**Calculated values for single layers that contain chlorine, electron affinity and minimum direct gap**

This memo covers 10 single layers that contain chlorine. Their electron affinity and minimum direct gap come from PBE0@PBE calculations run in GPAW and are given in the table that follows. Before these calculations, all structures had been relaxed with PBEsol.

| crystal | electron affinity (eV) | minimum direct gap (eV) |
|---|---|---|
| CaHCl | 1.399 | 5.9 |
| LiClO4 | 0.871 | 9.4 |
| CdCl2 | 3.133 | 6.2 |
| PbCl2 | 3.562 | 5.4 |
| InCl3 | 3.386 | 6.2 |
| BiCl3 | 3.653 | 5.1 |
| NbSeSCl2 | 2.887 | 3.0 |
| HgCl2 | 4.261 | 4.6 |
| MgCl2 | 1.355 | 8.2 |
| YCl3 | 2.222 | 7.5 |

Of the crystals listed, LiClO4 has the largest minimum direct gap (9.4 eV) and NbSeSCl2 has the smallest minimum direct gap (3.0 eV). Sorting by electron affinity and by minimum direct gap gives broadly opposite orders, since crystals with a larger electron affinity tend to have a smaller minimum direct gap. When PbCl2 and NbSeSCl2 are compared, the tendency is reversed: PbCl2 has the larger electron affinity, 3.562 eV against 2.887 eV, yet its minimum direct gap is larger, 5.4 eV against 3.0 eV.